The table lists density and volume per atom for 17 crystals of space group P6/mmm, all calculated at the PBE level with GPAW.

\begin{tabular}{lrr}
\hline
crystal & density (g/cm³) & volume per atom (Å³) \\
\hline
RbC8 & 2.5 & 13.6 \\
WS3 & 4.1 & 28.0 \\
BaP2 & 4.4 & 25.1 \\
ScC2 & 4.6 & 8.4 \\
WSe3 & 5.3 & 32.8 \\
WO3 & 6.3 & 15.3 \\
LiCu5 & 6.3 & 14.2 \\
SrScCu10 & 6.9 & 15.3 \\
CaMnCo10 & 7.1 & 13.3 \\
ScNi5 & 7.3 & 12.9 \\
LaYAl4Rh6 & 7.5 & 17.5 \\
ZrFe6Ge6 & 7.9 & 13.9 \\
Zn4NiCu & 8.0 & 13.3 \\
Nb & 8.4 & 18.4 \\
CoSn & 8.6 & 17.1 \\
CaZrIr6Si4 & 11.9 & 16.2 \\
BaPt5 & 15.5 & 19.8 \\
\hline
\end{tabular}

No clear relation between volume per atom and density shows up in this table. Density follows from two numbers: mean atomic mass in u and volume per atom in Å³. Their ratio times 1.6605 is the density in g/cm³.

The volume per atom ranges from 8.4 Å³ for ScC2 to 32.8 Å³ for WSe3. The 3 crystals that contain tungsten have a mean volume per atom of 25.4 Å³. The others average 15.6 Å³. In WO3 15.3 Å³, WS3 28.0 Å³, WSe3 32.8 Å³, only one element changes, moving down its group, and each step raises the volume per atom.